Calculated Poisson's ratio and Young's modulus of crystals of space group R3m that contain selenium

We consider 18 crystals of space group R3m that contain selenium. Their Poisson's ratio and Young's modulus were calculated at the PBE level with VASP and are listed in the table. These results do not indicate whether the crystals can all be made. Some of them have so far existed only on paper.

```
crystal,Poisson's ratio,Young's modulus (GPa)
GeSe,0.2208,59
NbCu3Se3S,0.2341,57
TaCu3SeS3,0.2368,59
NaBiSeS,0.2522,55
NaSbSeS,0.2550,58
NaAsSeS,0.2559,66
MgPbTeSe,0.2808,60
Zn4Te3Se,0.2825,60
MgAlGaSe4,0.2995,41
Zn2Cd2Te3Se,0.3132,46
CdPbTeSe,0.3258,50
SnPbSeS,0.3266,39
ZnCd3Te3Se,0.3274,41
ZnCd3TeSe3,0.3356,44
MgHgTeSe,0.3372,37
ZnCd3Se3S,0.3408,48
MgCd4Se5,0.3487,41
Cd3Hg2Se2S3,0.3561,42
```

The Poisson's ratio ranges from 0.2208 for GeSe to 0.3561 for Cd3Hg2Se2S3. The Poisson's ratio and the Young's modulus broadly move in opposite directions: a higher Poisson's ratio usually goes with a lower Young's modulus. Compared with MgAlGaSe4, ZnCd3Se3S has a higher Poisson's ratio (0.3408 versus 0.2995) but a Young's modulus that is higher (48 GPa versus 41 GPa), contrary to the general tendency. For NaAsSeS 0.2559, NaSbSeS 0.2550, NaBiSeS 0.2522, which varies one element down a group of the periodic table, each step lowers the Poisson's ratio.